## Table of Fermi velocities for crystals that contain phosphorus

The table below lists Fermi velocities for 17 crystals that contain phosphorus, calculated with LDA in CP2K. The mean atomic mass needs no calculation. It is fixed by the formula.

```
crystal          mean Fermi velocity (×10⁵ m/s)  mean atomic mass (u)
FeMoBiP (P3m1)                            2.381                  97.9
SnP (rock salt)                          14.770                  74.8
Ga2SbP (R-3m)                            11.899                  73.0
InP (NiAs type)                           7.276                  72.9
InP (rock salt)                           7.792                  72.9
In2PN (P-3m1)                             7.166                  68.7
MoP (NiAs type)                           6.184                  63.5
Zr2PC (R-3m)                              6.328                  56.4
GaP (rock salt)                           8.856                  50.3
Zn2PCl (P-6m2)                            3.681                  49.3
Ga2PN (P-3m1)                             9.465                  46.1
NiP (Cmcm)                                6.537                  44.8
FeP (NiAs type)                           3.197                  43.4
InBPN (P3m1)                             10.876                  42.7
BP (rock salt)                           10.716                  20.9
BP (WC type)                             15.096                  20.9
AlBPN (P-6m2)                             3.825                  20.7
```

The data show no consistent pattern between Fermi velocity and mean atomic mass. BP (WC type) has the highest Fermi velocity, 15.096 ×10⁵ m/s, and FeMoBiP the lowest, 2.381 ×10⁵ m/s.